### Calculated shear modulus, elastic constant C13 and elastic constant C12 of crystals of space group R-3m that contain ruthenium

Below are the shear modulus, elastic constant C13 and elastic constant C12 of 8 crystals of space group R-3m that contain ruthenium. All values come from calculations with PET-OMat-S in UPET 0.3.1.

| crystal | shear modulus (GPa) | C13 (GPa) | C12 (GPa) |
|---|---|---|---|
| Ru4Mo3 | 105.06 | 163.0 | 203 |
| Ti2NbAlRu4 | 109.54 | 145.8 | 135 |
| Al2Cu3Ru3 | 43.92 | 123.8 | 121 |
| Al4NiIrRu2 | 115.70 | 113.4 | 118 |
| CoNiRu2 | 126.64 | 108.5 | 153 |
| Cu3Ru | 68.79 | 97.8 | 134 |
| Al4NiRu | 36.77 | 88.7 | 90 |
| Al4CuRu | 30.94 | 81.8 | 82 |

Of the crystals in the table, CoNiRu2 has the highest shear modulus (126.64 GPa) and Al4CuRu has the lowest shear modulus (30.94 GPa). As a tendency, a higher shear modulus goes with a higher elastic constant C12. A few crystals may depart from it. An exception can be seen in Al4NiIrRu2 and Ru4Mo3. With a shear modulus of 115.70 GPa against 105.06 GPa, Al4NiIrRu2 has the higher shear modulus, and still its elastic constant C12 is lower: 118 GPa against 203 GPa for Ru4Mo3. The 3 crystals that contain copper have a mean shear modulus of 47.88 GPa. For the others, the mean is 98.74 GPa.